Here we report the gap between filled and empty levels and distance to the site's neighbours for 14 point defects in crystals that contain oxygen, all calculated with r2SCAN+rVV10 using the unnamed code.

| crystal | crystal structure | defect | gap between filled and empty levels (eV) | mean distance to neighbours (Å) |
|---|---|---|---|---|
| Ba4Zr3O10 | I4/mmm | Br-doped, cell of 34 atoms | 0.000 | 2.84 |
| SrO2 | Cmcm | 6.25% Ba | 2.941 | 2.63 |
| TaNO | P2_1/c | 12.5% P | 1.558 | 2.35 |
| NiO | rock salt | 3.7% Au | 0.000 | 2.29 |
| Sr2NbAlO6 | Fm-3m | Cl-doped, cell of 40 atoms | 0.000 | 2.25 |
| Mg2VO3 | Immm | N-doped, cell of 36 atoms | 0.000 | 2.08 |
| Ti3O | P-31c | N-doped, cell of 48 atoms | 0.000 | 2.08 |
| MoO3 | P2_1/m | 25% Bi | 1.172 | 2.06 |
| Mg3ZnO4 | Pm-3m | Al-doped, cell of 64 atoms | 0.000 | 1.94 |
| NiO2 | CdI2 type | Co-doped, cell of 54 atoms | 0.781 | 1.86 |
| BaNiO2 | Cmcm | 12.5% Al | 0.000 | 1.85 |
| Zn2GaNO2 | Cmc2_1 | Ge-doped, cell of 36 atoms | 0.000 | 1.83 |
| ZnO | wurtzite | 6.25% Al | 0.000 | 1.79 |
| ZrHf3O8 | P-4m2 | 8.33% Si | 4.772 | 1.68 |

At 2.84 Å, the distance to the site's neighbours of Br-doped Ba4Zr3O10 is the largest in the table. ZrHf3O8 with 8.33% Si sits at the other end with 1.68 Å. Knowing the gap between filled and empty levels of a crystal here tells little about its distance to the site's neighbours. The 3 crystals that contain zinc have a mean distance to the site's neighbours of 1.85 Å. The others average 2.18 Å.